## Volume per atom, longitudinal speed of sound and Poisson's ratio of crystals of space group Pmm2

Calculated volume per atom, longitudinal speed of sound and Poisson's ratio for 11 crystals of space group Pmm2. Method: MACE-MPA-0. Code: MACE.

| crystal | volume per atom (Å³) | longitudinal speed of sound (km/s) | Poisson's ratio |
|---|---|---|---|
| TaVN2 | 9.91 | 6.682 | 0.320 |
| MnFeCoNi5 | 11.32 | 6.132 | 0.281 |
| Co6NiRh | 11.44 | 5.952 | 0.301 |
| Co7W | 11.39 | 5.582 | 0.317 |
| ScTaAlGa | 17.28 | 5.151 | 0.277 |
| Ga2In2SbAsP2 | 26.53 | 4.361 | 0.304 |
| Co2AgIr | 13.89 | 4.304 | 0.317 |
| MgZn2HgSe4 | 26.25 | 3.714 | 0.330 |
| AlAg6As | 17.73 | 3.506 | 0.391 |
| NiCuAg4Sb2 | 18.02 | 3.379 | 0.416 |
| Cd4Te2SeS | 32.16 | 3.281 | 0.344 |

The volume per atom of Cd4Te2SeS is the largest here, 32.16 Å³. That of TaVN2 is the smallest, 9.91 Å³. Crystals with a higher longitudinal speed of sound mostly have a smaller volume per atom. Not without exceptions. Not all pairs follow. For Ga2In2SbAsP2, longitudinal speed of sound is 4.361 km/s and volume per atom is 26.53 Å³. For AlAg6As, longitudinal speed of sound is 3.506 km/s and volume per atom is 17.73 Å³. So the higher longitudinal speed of sound comes with the larger volume per atom here. Split the table. The 4 crystals that contain cobalt have a mean volume per atom of 12.01 Å³. The remaining ones have 21.13 Å³. Ga2In2SbAsP2 and Co2AgIr have nearly the same longitudinal speed of sound (4.361 km/s and 4.304 km/s). Their volumes per atom differ clearly: 26.53 Å³ and 13.89 Å³.